## Table of maximum atomic spin moment and gap between filled and empty levels for point defects in crystals that contain nitrogen

I have now computed maximum atomic spin moment and gap between filled and empty levels for 9 point defects in crystals that contain nitrogen with LDA, running SIESTA 5.4.2, and the results are collected in the following table. For the structures I used geometries previously relaxed with r2SCAN.

```
crystal	crystal structure	defect	max. spin moment of an atom (μB)	gap between filled and empty levels (eV)
Zn4Si3GeN8	P1	Zn vacancy (site 1 of 4), cell of 31 atoms	0.5	0.00
SiGe2Sn3N8	Pm	12.5% C	0.7	0.00
GeN2	Pa-3	O-doped, cell of 24 atoms	0.6	0.45
AlIn3N4	P3m1	In vacancy (site 3 of 3), cell of 31 atoms	0.6	0.00
ScAl2Ga3N6	Cm	8.33% C	0.6	0.22
ZnN6	C2	Zn vacancy, cell of 27 atoms	0.2	0.08
AlIn2N3	P3m1	In vacancy (site 2 of 4), cell of 35 atoms	0.8	0.00
MgCN2	P6_3/mmc	Au-doped, cell of 72 atoms	0.4	0.13
Zr3Hf3N4O6	Cm	11.1% V	1.0	0.12
```

Zr3Hf3N4O6 with 11.1% V comes out with the largest maximum atomic spin moment in the table, 1.0 μB, while the smallest maximum atomic spin moment, 0.2 μB, belongs to the Zn vacancy in ZnN6. The values of maximum atomic spin moment do not follow the gap between filled and empty levels in any obvious way.